# Point defects in crystals that contain vanadium: computed density of states near the Fermi level, distance to the site's neighbours and change in volume per atom

I calculated the density of states near the Fermi level, distance to the site's neighbours and change in volume per atom of 8 point defects in crystals that contain vanadium with PBEsol in Quantum ESPRESSO. The results are in the table.

| crystal | crystal structure | defect | DOS within 0.4 eV of the Fermi level (states/eV per atom) | mean distance to neighbours (Å) | change in volume (%) |
|---|---|---|---|---|---|
| V5SiB2 | I4/mcm | 25% C | 0.390 | 1.885 | −1.511 |
| VN | NiAs type | 12.5% O | 0.362 | 2.064 | 0.471 |
| Ta2VN3 | P-6 | 25% Hf | 0.188 | 2.174 | 1.721 |
| Ti3VC2N2 | R3m | 25% S | 0.456 | 2.492 | 6.086 |
| VAlC2 | P3m1 | Ti-doped, cell of 32 atoms | 0.314 | 2.097 | 0.869 |
| Ta2V2CrN5 | P3m1 | 6.67% C | 0.351 | 2.133 | 0.380 |
| Ti2NbVN4 | Pmmm | 6.25% H | 0.545 | 2.129 | −0.507 |
| TiVBe4 | F-43m | 25% Zr | 0.626 | 2.687 | 2.654 |

In most cases, the crystal with the larger distance to the site's neighbours also has the larger change in volume per atom. An exception is Ta2V2CrN5 with 6.67% C: its distance to the site's neighbours is larger than that of Ti-doped VAlC2 (2.133 Å against 2.097 Å), yet its change in volume per atom is smaller (0.380 % against 0.869 %). Averaged over the 3 crystals that contain titanium, the change in volume per atom is 2.744 %, against 0.386 % for the rest. Of the crystals in the table, Ti3VC2N2 with 25% S has the largest change in volume per atom, 6.086 %, and V5SiB2 with 25% C the smallest change in volume per atom, −1.511 %.